Calculated minimum direct gap, electron affinity and ionisation energy of films that contain aluminium

Calculations with PBE0@PBE in GPAW yield the minimum direct gap, electron affinity and ionisation energy of 17 films that contain aluminium, which the table collects. Before these calculations, the structures were relaxed with PBE.

| crystal | crystal structure | film | minimum direct gap (eV) | electron affinity (eV) | ionisation energy (eV) |
|---|---|---|---|---|---|
| Al4GaAs2P3(100) | Imm2 | 5.9 Å | 1.9 | 4.6 | 6.3 |
| Al3As2P(11-20) | P3m1 | 6.0 Å | 1.8 | 4.6 | 6.2 |
| Al3Ga2As2P3(100) | Imm2 | 5.9 Å | 1.9 | 4.5 | 6.2 |
| AlGa4As5(010) | Cm | 6.1 Å | 2.1 | 4.2 | 5.8 |
| AlAs(110) | – | 10 Å, As at the surface | 2.6 | 4.0 | 6.1 |
| AlH3(11-20) | R-3c | 9.0 Å | 4.1 | 3.9 | 7.7 |
| Al2SbAs(11-20) | R3m | 10.6 Å | 2.3 | 3.9 | 5.7 |
| Al2GaP3(010) | Imm2 | 17.5 Å | 3.1 | 3.8 | 6.3 |
| InAlN2(010) | Pmc2_1 | 5.8 Å | 3.1 | 3.5 | 6.3 |
| AlAgSeS(010) | Cc | 8.3 Å | 3.6 | 3.4 | 6.9 |
| Ga3AlAs4(11-20) | P3m1 | 10.1 Å | 2.5 | 3.4 | 5.9 |
| GaAlP2(11-20) | P3m1 | 7.8 Å | 3.3 | 3.3 | 6.5 |
| AlP(10-10) | wurtzite | 6.7 Å | 3.6 | 3.3 | 6.6 |
| HfAlN2F(11-20) | P-6m2 | 10.0 Å | 2.3 | 3.1 | 5.4 |
| AlGa2InP4(010) | Cm | 4.0 Å | 3.5 | 3.1 | 6.5 |
| AlGa2As2P(11-20) | P3m1 | 4.0 Å | 3.3 | 3.0 | 6.3 |
| Al2O3(110) | C2/m | 11.4 Å | 5.8 | 2.4 | 8.2 |

A higher ionisation energy is, for the most part, accompanied by a larger minimum direct gap. Al4GaAs2P3(100) and AlAs(110) go against this tendency: Al4GaAs2P3(100) has the higher ionisation energy of the two (6.3 eV against 6.1 eV), yet its minimum direct gap, 1.9 eV, is smaller than that of AlAs(110), 2.6 eV. The tendency also fails for Al3As2P(11-20) and Al2SbAs(11-20). Of the two, Al3As2P(11-20) has the higher ionisation energy, at 6.2 eV against 5.7 eV, while its minimum direct gap (1.8 eV) is smaller than that of Al2SbAs(11-20) (2.3 eV). The 8 crystals that contain arsenic have a mean ionisation energy of 6.1 eV, the others one of 6.7 eV. The highest ionisation energy in the table belongs to Al2O3(110), the lowest ionisation energy to HfAlN2F(11-20).